Crystals of space group Fm-3m that contain fluorine: band gap and maximum atomic spin moment

The table lists the band gap and maximum atomic spin moment of 7 crystals of space group Fm-3m that contain fluorine, all calculated with PBE in FLEUR.

| crystal | band gap (eV) | max. spin moment of an atom (μB) |
|---|---|---|
| RbKCo2F6 | 0.00 | 2.6 |
| K2CoAgF6 | 0.00 | 2.7 |
| ZrVF6 | 1.16 | 2.4 |
| K2NaFeF6 | 1.63 | 4.1 |
| Rb2NaFeF6 | 1.66 | 4.1 |
| Cs2NaFeF6 | 1.71 | 4.1 |
| RbKMn2F6 | 2.65 | 4.4 |

The maximum atomic spin moment is largest for RbKMn2F6 and smallest for ZrVF6: 4.4 μB against 2.4 μB. On the whole, the crystals with the larger maximum atomic spin moment also have the larger band gap. K2CoAgF6 and ZrVF6 break the tendency. The maximum atomic spin moment is larger for K2CoAgF6 (2.7 μB, against 2.4 μB), while the band gap is smaller for K2CoAgF6 (0.00 eV, against 1.16 eV). If we take the 3 crystals that contain sodium, their maximum atomic spin moment averages 4.1 μB. The rest average 3.0 μB. As a rule, PBE underestimates band gaps compared with measurement. These calculations do not show which of the crystals can actually be made, and some are known only on paper.